## Table of work function and surface energy for films that contain titanium

For 6 films that contain titanium, I calculated the work function and surface energy with PBEsol in GPAW, and the results are in the table below.

| crystal | crystal structure | film | work function (eV) | surface energy (J/m²) |
|---|---|---|---|---|
| TiRu2W(110) | P4/mmm | 8.4 Å | 4.7 | 2.69 |
| TiS(10-10) | NiAs type | 11.1 Å | 4.0 | 1.30 |
| TiC(10-10) | P6_3/mmc | 12.4 Å | 3.8 | 2.00 |
| Ti2NO(11-20) | R-3m | 4.5 Å | 3.4 | 2.54 |
| ZrTiC(11-20) | R3m | 4.8 Å | 3.2 | 2.77 |
| TiNb2CN2(010) | Imm2 | 4.3 Å | 3.1 | 1.70 |

No clear link shows up between the work function and the surface energy in this set. ZrTiC(11-20) has the highest surface energy in the table, at 2.77 J/m², and TiS(10-10) the lowest, at 1.30 J/m².